# Point defects in crystals that contain platinum: outward shift of the neighbours, defect formation energy and maximum shift of a host atom

This table holds outward shift of the neighbours, defect formation energy and maximum shift of a host atom for 13 point defects in crystals that contain platinum. The values come from PET-MAD-S 1.6 calculations in UPET.

| crystal | crystal structure | defect | mean outward shift of neighbours (Å) | defect formation energy (eV) | max. shift of a host atom (Å) |
|---|---|---|---|---|---|
| CaPt2 | cubic Laves | Ca vacancy, cell of 23 atoms | -0.035 | 3.0 | 0.291 |
| ZrHfPtS6 | – | S-on-Pt antisite, sheet, cell of 36 atoms | 0.115 | 2.2 | 0.280 |
| CaScPt4 | F-43m | Pt-on-Sc antisite, cell of 24 atoms | -0.016 | 2.6 | 0.194 |
| LiPtF6 | R-3 | Pt-on-Li antisite, cell of 32 atoms | -0.008 | 3.1 | 0.133 |
| PdPt2IrSi4 | Pm | Si vacancy (site 3 of 4), +2% biaxial strain in the (001) plane, cell of 31 atoms | 0.037 | 1.9 | 0.215 |
| PdPtTe4 | P2_1/c | Pd vacancy, cell of 23 atoms | -0.021 | 0.5 | 0.086 |
| BaPtAs | P2_13 | As-on-Pt antisite, cell of 24 atoms | 0.103 | 1.0 | 0.106 |
| Pt5Ru3 | C2/m | Ru-on-Pt antisite (next to 7 Pt and 5 Ru), cell of 24 atoms | -0.034 | 0.0 | 0.055 |
| LiMg2Pt | R-3m | Mg-on-Pt antisite, +2% biaxial strain in the (111) plane, cell of 32 atoms | 0.166 | 2.9 | 0.181 |
| Al3Pt2 | P-3m1 | Pt-on-Al antisite (11-fold site), −0.8% biaxial strain in the (0001) plane, cell of 45 atoms | -0.010 | 4.1 | 0.253 |
| Pt3Sn4 | R-3m | Sn vacancy (6-fold site), cell of 27 atoms | 0.094 | 2.3 | 0.126 |
| ZnAgPt2 | Pmmm | Pt-on-Zn antisite, +1% biaxial strain in the (100) plane, cell of 32 atoms | 0.021 | 1.2 | 0.036 |
| CuPt | R-3m | Pt vacancy, cell of 31 atoms | -0.052 | 2.1 | 0.057 |

As a rule, a larger maximum shift of a host atom goes with a higher defect formation energy in this table. One exception: the S-on-Pt antisite in ZrHfPtS6 has a larger maximum shift of a host atom than the Pt-on-Li antisite in LiPtF6 (0.280 Å against 0.133 Å), while its defect formation energy is lower (2.2 eV against 3.1 eV). The largest maximum shift of a host atom belongs to the Ca vacancy in CaPt2, the smallest to the Pt-on-Zn antisite in ZnAgPt2.